## Electron affinity and ionisation energy of films that contain oxygen

We list 10 films that contain oxygen in the table below. Each row shows the electron affinity and ionisation energy of one crystal. These values were computed with BLYP in VASP. The crystal structures had been relaxed beforehand with a different method, PBEsol.

\begin{tabular}{lrrrr}
\hline
crystal & crystal structure & film & electron affinity (eV) & ionisation energy (eV) \\
\hline
AlInCdO4(11-20) & R3m & 8.3 Å & 4.423 & 5.747 \\
YNbO4(001) & P2/c & 10.5 Å & 3.557 & 7.057 \\
HfO2(100) & – & 7 Å, O at the surface & 1.946 & 5.594 \\
ZrO2(010) & Pnma & 8.0 Å & 2.542 & 7.113 \\
HfSiO4(010) & Cmmm & 13.0 Å & 5.499 & 7.051 \\
MgTiO3(0001) & R-3 & 18.5 Å & 2.229 & 5.764 \\
ZrHfO4(010) & Pc & 10.1 Å & 3.471 & 6.922 \\
ZrTiO4(100) & I-4m2 & 7.8 Å & 3.619 & 6.628 \\
InCu3O2(0001) & R-3m & 13.0 Å & 3.694 & 4.135 \\
ZrGeO4(001) & I4\_1/a & 7.9 Å & 3.488 & 7.385 \\
\hline
\end{tabular}

Among these crystals, the ionisation energy is highest for ZrGeO4(001) (7.385 eV). It is lowest for InCu3O2(0001) (4.135 eV). No clear link between the electron affinity and the ionisation energy appears in this table.